**Table of elastic constant C44, density and elastic constant C12: crystals that contain germanium**

This table holds the elastic constant C44, density and elastic constant C12 of 12 crystals that contain germanium. All values were computed in UPET 0.3.1 at the PET-OMat-S level.

```
crystal      structure  C44 (GPa)  density (g/cm³)  C12 (GPa)
Si7Ge2Sn           R3m      44.04              3.4         38
NaGe2        CdI2 type       7.02              3.8         33
NaGe5          P-42_1m      21.75              4.9         40
Ge2Sn3C9           R3m      14.53              6.0        102
SrRhGe3           I4mm      32.27              6.6         65
GeSnPb2           P3m1       6.95              7.1         20
GePb3Se4        P4/mmm      13.29              7.4         52
ZrNiGe2         P4/nmm      82.26              7.5         72
LaCoNiGe2        I-4m2      63.97              7.6         64
Co3Ge2           P-6m2      52.67              8.2        128
ZnNi2Ge        Heusler      65.32              8.6        138
Ti4NiPt3Ge4        R3m      55.01              9.0        110
```

Crystals with a higher density mostly have a higher elastic constant C12 as well, though not in every case. This does not hold for GeSnPb2 against NaGe5. With 7.1 g/cm³ its density is higher than the 4.9 g/cm³ of NaGe5, but its elastic constant C12 is lower: 20 GPa compared with 40 GPa.